# Crystals that contain sodium: electronic permittivity, maximum zone-centre phonon frequency without LO shift and minimum optical phonon frequency

The electronic permittivity, maximum zone-centre phonon frequency without LO shift and minimum optical phonon frequency below are computed values. We got them with PBEsol in Quantum ESPRESSO, for 14 crystals that contain sodium.

| crystal | structure | electronic relative permittivity | max. phonon at Γ, no LO shift (cm⁻¹) | min. optical phonon at Γ (cm⁻¹) |
|---|---|---|---|---|
| NaAsF6 | Fm-3m | 1.745 | 676.2 | -33.28 |
| NaMgF3 | cubic perovskite | 1.956 | 539.4 | -43.43 |
| K3NaS2O8 | P-3m1 | 2.380 | 1187.2 | 38.12 |
| Na2SiO3 | Cmc2_1 | 2.461 | 999.8 | 134.64 |
| Na3BrCl2 | P-3m1 | 2.708 | 227.5 | 72.84 |
| NaO | P6_3/mmc | 2.724 | 785.4 | 101.92 |
| Cs2NaLaCl6 | Fm-3m | 2.793 | 283.4 | -39.22 |
| Na2PtH6 | Fm-3m | 3.426 | 2115.4 | 136.04 |
| Na3BS3 | C2/c | 3.811 | 797.2 | 36.14 |
| Na2Se | antifluorite | 3.986 | 175.3 | 157.50 |
| NaScO2 | I4_1/amd | 4.203 | 485.3 | 121.52 |
| NaLaZr2O6 | Imm2 | 4.832 | 781.5 | -44.88 |
| NaLiNb2O6 | R3 | 5.337 | 893.8 | 124.65 |
| NaNbO3 | Amm2 | 5.344 | 626.4 | 53.46 |

The electronic permittivity runs from 1.745 for NaAsF6 up to 5.344 for NaNbO3. What about the electronic permittivity and the minimum optical phonon frequency? In this table I don't see a clear link between them.

Let's read the phonon table. Any frequency below zero is an imaginary frequency. When one shows up, this form of the structure is not stable.